Calculations with MACE-MPA-0 in MACE 0.3.16 provide the density, bulk modulus and mean nearest-neighbour distance of the 11 crystals of four elements compiled below. The mean atomic mass is not a result of the calculations but follows directly from the chemical formula.

```
crystal,structure,mean atomic mass (u),density (g/cm³),bulk modulus (GPa),mean nearest-neighbour distance (Å)
Ca2CrMoO8,I-4m2,29.7,3.3,69.0,1.845
GaCuW2O8,P2,52.4,7.6,143.8,1.925
NaLiCo2O4,P2/m,26.5,4.8,105.4,2.027
Ca2ScTaO6,Pmm2,40.2,4.9,102.7,2.035
LiLa3Au2O6,C2/m,76.1,6.6,82.2,2.085
ZrSnPb2O6,P4/mmm,72.0,8.3,154.2,2.238
AlGa2In2P5,R3m,55.1,4.0,76.3,2.422
Al2GaInS6,P-6m2,43.1,3.4,80.1,2.460
Mn2FeCo3Ni6,Pmm2,57.9,8.5,182.6,2.497
Mg8TeSeS6,Pm,37.1,2.5,48.9,2.502
MnFeNi5Pt,P4/mmm,74.9,10.4,195.7,2.518
```

The bulk modulus of MnFeNi5Pt, 195.7 GPa, is the highest bulk modulus in the set. At the other end lies Mg8TeSeS6, with 48.9 GPa. Crystals with a higher bulk modulus tend to have a higher density. The tendency does not hold for NaLiCo2O4 relative to LiLa3Au2O6: with 105.4 GPa against 82.2 GPa, NaLiCo2O4 has the higher bulk modulus, but its density of 4.8 g/cm³ is lower than that of LiLa3Au2O6, 6.6 g/cm³.